Computed formation energy, density of states near the Fermi level, Fermi velocity and volume per atom of selected crystals that contain molybdenum

We report calculated formation energy, density of states near the Fermi level, Fermi velocity and volume per atom for 6 crystals that contain molybdenum. Calculations used rev-vdW-DF2 in CP2K 2026.2.

```
crystal  structure  formation energy (eV/atom)  DOS within 0.2 eV of the Fermi level (states/eV per atom)  mean Fermi velocity (×10⁵ m/s)  volume per atom (Å³)
TiMoCN        P3m1                     -0.6949                                                        0.9                            2.53                10.293
MoAs        I4_1md                     -0.0923                                                        0.7                            3.32                16.613
MoN      rock salt                     -0.2010                                                        0.9                            5.91                10.210
Ta3Mo        Fm-3m                     -0.0715                                                        1.1                            6.11                17.288
TaMo3         Cmmm                     -0.0752                                                        0.5                            7.10                16.242
NbMo2       I4/mmm                     -0.1071                                                        0.5                            7.47                16.460
```

Crystals with a higher formation energy tend to have a larger volume per atom. Compared with TiMoCN, MoN has a higher formation energy (-0.2010 eV/atom against -0.6949 eV/atom), while its volume per atom is smaller (10.210 Å³ against 10.293 Å³).